# Calculated band gap and formation energy for crystals of space group Cmc2_1

For 10 crystals of space group Cmc2_1, we calculated the band gap and formation energy with PBE, using SIESTA, and collect the results here. The mean atomic mass column is taken from the formulas rather than computed.

| crystal | band gap (eV) | formation energy (eV/atom) | mean atomic mass (u) |
|---|---|---|---|
| Sc2HfO5 | 4.584 | -3.62 | 43.55 |
| Sc2ZrO5 | 4.319 | -3.59 | 32.64 |
| Sc2TiO5 | 3.243 | -3.47 | 27.22 |
| Sc2ZrHfO7 | 2.926 | -3.34 | 42.87 |
| MgSn2O3 | 1.169 | -1.65 | 51.62 |
| CuAu2Sn3 | 0.000 | -0.05 | 135.60 |
| Sc2ZrGeO7 | 1.760 | -2.82 | 33.25 |
| LaTaN2F2 | 2.284 | -2.34 | 64.31 |
| Ti2N2O | 2.062 | -2.04 | 27.95 |
| Li2SiO3 | 5.024 | -2.50 | 14.99 |

Broadly, a larger band gap goes with a lower formation energy in this set. Compare Li2SiO3 and Sc2TiO5: Li2SiO3 has the larger band gap, 5.024 eV against 3.243 eV, yet its formation energy of -2.50 eV/atom is higher than the -3.47 eV/atom found for Sc2TiO5. LaTaN2F2 is another exception: its band gap of 2.284 eV is larger than the 1.760 eV of Sc2ZrGeO7, yet its formation energy of -2.34 eV/atom is higher than the -2.82 eV/atom of Sc2ZrGeO7. Down the group, the band gap rises at every step: Sc2TiO5 3.243 eV, Sc2ZrO5 4.319 eV, Sc2HfO5 4.584 eV. The largest band gap in the table belongs to Li2SiO3 (5.024 eV), the smallest to CuAu2Sn3 (0.000 eV).

The band gaps here come from PBE, which usually gives values smaller than measured ones.